**Survey of products of resistivity and mean free path across crystals of two elements**

The table below gives the products of resistivity and mean free path of 10 crystals of two elements, calculated with PBE in SIESTA. The geometries used here are not relaxed with the same method as the properties. They come from an earlier relaxation with PBEsol. The column for mean atomic mass follows from each formula alone and is independent of the calculations.

| crystal | structure | resistivity × mean free path (×10⁻¹⁶ Ω m²) | mean atomic mass (u) |
|---|---|---|---|
| WC | WC type | 25.296 | 97.9 |
| HfN | rock salt | 6.496 | 96.2 |
| CuRh | P4/mmm | 4.440 | 83.2 |
| NiRu | R-3m | 4.592 | 79.9 |
| Sr3Li | Fm-3m | 25.124 | 67.5 |
| SrLi | CsCl type | 12.384 | 47.3 |
| LiGa | Fd-3m | 40.288 | 38.3 |
| NiB | Cmcm | 10.789 | 34.8 |
| Ca3Li | Cu3Au type | 15.503 | 31.8 |
| SrLi3 | Fm-3m | 12.987 | 27.1 |

At 40.288 ×10⁻¹⁶ Ω m², the product of resistivity and mean free path of LiGa exceeds that of every other entry, and at 4.440 ×10⁻¹⁶ Ω m², the product of resistivity and mean free path of CuRh is below all the rest. There is no evident trend linking the mean atomic mass to the product of resistivity and mean free path across these entries. Splitting the table, the 5 entries that contain lithium average 21.257 ×10⁻¹⁶ Ω m² in product of resistivity and mean free path, compared with 10.323 ×10⁻¹⁶ Ω m² for the others.